# Elemental crystals: calculated minimum optical phonon frequency, mean nearest-neighbour distance and maximum zone-centre phonon frequency without LO shift

Calculations with VASP 6.6.1 at the AM05 level supply the minimum optical phonon frequency, mean nearest-neighbour distance and maximum zone-centre phonon frequency without LO shift of the 6 elemental crystals assembled in the table.

```
crystal  structure  min. optical phonon at Γ (cm⁻¹)  mean nearest-neighbour distance (Å)  max. phonon at Γ, no LO shift (cm⁻¹)
La             hcp                               34                               3.6746                                 80.86
Hf             hcp                               80                               3.0912                                102.82
Cd             hcp                               38                               2.9456                                 95.71
Ti             hcp                              128                               2.8429                                194.00
Co             hcp                              165                               2.4322                                273.37
B             R-3m                              485                               1.7215                               1184.92
```

Taken together, the entries show the minimum optical phonon frequency falling as the mean nearest-neighbour distance grows in most cases, so that a larger mean nearest-neighbour distance mostly goes with a lower minimum optical phonon frequency. One pair that goes against it is Hf and Cd. Although Hf has the larger mean nearest-neighbour distance, 3.0912 Å compared with 2.9456 Å, its minimum optical phonon frequency of 80 cm⁻¹ is higher than the 38 cm⁻¹ of Cd. Of the crystals in the table, La has the largest mean nearest-neighbour distance, at 3.6746 Å, while B has the smallest, at 1.7215 Å.